Using the unnamed code with rVV10, I calculated the minimum direct gap, energy above the bulk and mean nearest-neighbour distance of 9 sheets that contain gallium, and these are the values.

```
crystal            form  minimum direct gap (eV)  energy above the bulk (J/m²)  mean nearest-neighbour distance (Å)
Ga2TeSe        3 layers                      0.4                         0.354                               2.5504
GaInSe2        4 layers                      0.4                         0.342                               2.6103
GaIn5Se6       2 layers                      0.8                         0.331                               2.6477
GaInS2         3 layers                      0.9                         0.324                               2.4741
GaAsP2Se6  single layer                      1.1                         0.324                               2.3841
GaSe           2 layers                      1.1                         0.322                               2.4951
Al2GaTe3   single layer                      1.6                         0.313                               2.6054
GaS        single layer                      2.2                         0.312                               2.3730
Ga4Se3S        4 layers                      0.8                         0.311                               2.4560
```

GaS and Ga4Se3S are almost equal in energy above the bulk, at 0.312 J/m² and 0.311 J/m². Their minimum direct gaps, 2.2 eV and 0.8 eV, are clearly apart. Most crystals with a higher energy above the bulk have a smaller minimum direct gap. An exception to this tendency: GaAsP2Se6 has an energy above the bulk of 0.324 J/m², above the 0.311 J/m² of Ga4Se3S, but its minimum direct gap (1.1 eV) is larger than that of Ga4Se3S (0.8 eV). Taking the 6 crystals that contain selenium separately, I get a mean minimum direct gap of 0.8 eV. The other crystals average 1.6 eV.